# Lattice parameter a and density of crystals of space group Pa-3 that contain tellurium

The table lists lattice parameter a and density for 10 crystals of space group Pa-3 that contain tellurium, calculated with MACE-MPA-0 in MACE 0.3.16. The mean atomic mass requires no calculation, only the formula.

| crystal | mean atomic mass (u) | a (Å) | density (g/cm³) |
|---|---|---|---|
| ReTe2 | 147.1 | 6.5328 | 10.5 |
| HfTe2 | 144.6 | 7.1076 | 8.0 |
| SnTe2 | 124.6 | 7.6231 | 5.6 |
| PdTe2 | 120.5 | 6.7005 | 8.0 |
| RhTe2 | 119.4 | 6.5195 | 8.6 |
| ZrTe2 | 115.5 | 7.1629 | 6.3 |
| FeTe2 | 103.7 | 6.2473 | 8.5 |
| VTe2 | 102.0 | 6.7438 | 6.6 |
| TiTe2 | 101.0 | 6.8718 | 6.2 |
| MgTe2 | 93.2 | 7.1105 | 5.2 |

- ReTe2 has the highest density (10.5 g/cm³), MgTe2 the lowest density (5.2 g/cm³).
- Crystals with a larger lattice parameter a mostly have a lower density.
- Compared with FeTe2, ReTe2 has the larger lattice parameter a (6.5328 Å against 6.2473 Å), yet its density of 10.5 g/cm³ is higher than the 8.5 g/cm³ of FeTe2.
- The lattice parameter a hardly separates HfTe2 (7.1076 Å) from MgTe2 (7.1105 Å), while the density does, at 8.0 g/cm³ and 5.2 g/cm³.